**Calculated minimum direct gap and effective hole mass of crystals that contain aluminium**

This table holds the minimum direct gap and effective hole mass that I calculated for 7 crystals that contain aluminium. The calculations were done with LDA in SIESTA. The geometries had been relaxed with PBEsol before I ran these calculations. I derived the mean atomic mass from each formula. It is not a calculated result.

```
crystal     structure  mean atomic mass (u)  minimum direct gap (eV)  hole mass (mₑ)
Al3Ga4As7         R3m                  63.2                     0.77            0.14
Al3Ga2As4P      I-4m2                  55.1                     1.17            0.19
Al2GaBAs4       P-42m                  54.3                     1.05            0.18
Al3Ga4P7          R3m                  41.2                     1.74            0.26
Sc4AlInN6          Pm                  33.8                     0.77            0.62
Al3Ga4N7          R3m                  32.7                     2.53            0.64
AlB3N4             Pm                  14.4                     3.49            0.97
```

The largest effective hole mass in the table belongs to AlB3N4 (0.97 mₑ), the smallest to Al3Ga4As7 (0.14 mₑ). As a rule, the effective hole mass is smaller where the mean atomic mass is higher, though not in every case.

This does not hold for Al3Ga2As4P and Al2GaBAs4. Although Al3Ga2As4P has the higher mean atomic mass (55.1 u against 54.3 u), its effective hole mass of 0.19 mₑ is larger than that of Al2GaBAs4, 0.18 mₑ. Among the entries, 3 crystals contain nitrogen. Their mean effective hole mass comes to 0.74 mₑ, while the remaining crystals give 0.19 mₑ. The results do not establish that all of these crystals can be made. Some of them are only known on paper.